For 14 crystals that contain tungsten, the band gaps were calculated with HSE06@PBE in GPAW and are given below. The structures used here come from an earlier relaxation with r2SCAN. The mean atomic mass is not a result of the calculations. It follows from the formula.

| crystal | mean atomic mass (u) | band gap (eV) |
|---|---|---|
| Ag4WO4 (I4/mmm) | 75.5 | 1.17 |
| WMoO6 (P4/nmm) | 47.0 | 1.79 |
| WMoO6 (C2/m) | 47.0 | 1.92 |
| W3MoO12 (Pmm2) | 52.5 | 1.99 |
| WO3 (P6/mmm) | 58.0 | 2.21 |
| HfWO5 (Pmn2_1) | 63.2 | 2.58 |
| WO3 (Pbca) | 58.0 | 3.02 |
| WMoO6 (P2_1) | 47.0 | 3.05 |
| WMoO6 (Pc) | 47.0 | 3.40 |
| CdWPb2O6 (Imm2) | 80.7 | 4.47 |
| Sr3WO6 (Fm-3m) | 54.3 | 4.57 |
| WGeO4 (P2_13) | 53.4 | 4.91 |
| Ca3WO6 (P2_1/c) | 40.0 | 5.05 |
| BaWO4 (I4_1/a) | 64.2 | 6.49 |

In this set, knowing the mean atomic mass gives no useful indication of the band gap. The mean atomic mass of W3MoO12 (52.5 u) is close to that of WGeO4 (53.4 u). Their band gaps, 1.99 eV and 4.91 eV, are not.